### Worked example: bulk modulus, minimum optical phonon frequency, volume per atom and shear modulus of crystals that contain phosphorus

Using SevenNet with SevenNet-0, bulk modulus, minimum optical phonon frequency, volume per atom and shear modulus were computed for 12 crystals that contain phosphorus, and these values make up the table below.

```
crystal            bulk modulus (GPa)  min. optical phonon at Γ (cm⁻¹)  volume per atom (Å³)  shear modulus (GPa)
Al3PN2 (Imm2)                  127.28                            172.6                 13.21                59.58
Ti5SnP6 (C2/m)                  99.91                             66.2                 16.36                46.98
Al2PN (P3m1)                    90.07                            153.4                 14.90                34.82
Al4As3P (P3m1)                  73.60                             63.0                 22.85                34.84
InBP2 (P3m1)                    72.04                             98.9                 17.53                21.85
BaNbMnP2 (I-4m2)                68.12                             68.5                 20.58                27.35
Ga2CuPSe2 (I-4m2)               66.75                             59.0                 21.93                22.99
Al7Sb2As2P3 (R3m)               66.32                             27.6                 23.85                25.47
LiLaGeP2 (Pmmm)                 58.09                           −105.5                 19.87                14.41
Ga3InSb2P2 (R3m)                46.78                             35.0                 26.67                18.97
In4SbP3 (Amm2)                  44.55                             45.2                 28.85                17.40
In3Sb2P (Imm2)                  39.46                             42.8                 32.99                12.45
```

Bulk modulus and volume per atom tend to move in opposite directions here, a higher bulk modulus mostly coming with a smaller volume per atom. Al4As3P runs against this trend. Its bulk modulus is higher than that of LiLaGeP2 (73.60 GPa against 58.09 GPa), yet its volume per atom is larger (22.85 Å³ against 19.87 Å³). If only the 4 crystals that contain antimony are taken, the mean volume per atom is 28.09 Å³. Without them it is 18.40 Å³.

Any negative value in this table marks an imaginary phonon frequency. From it we conclude that the structure, as given, is not stable.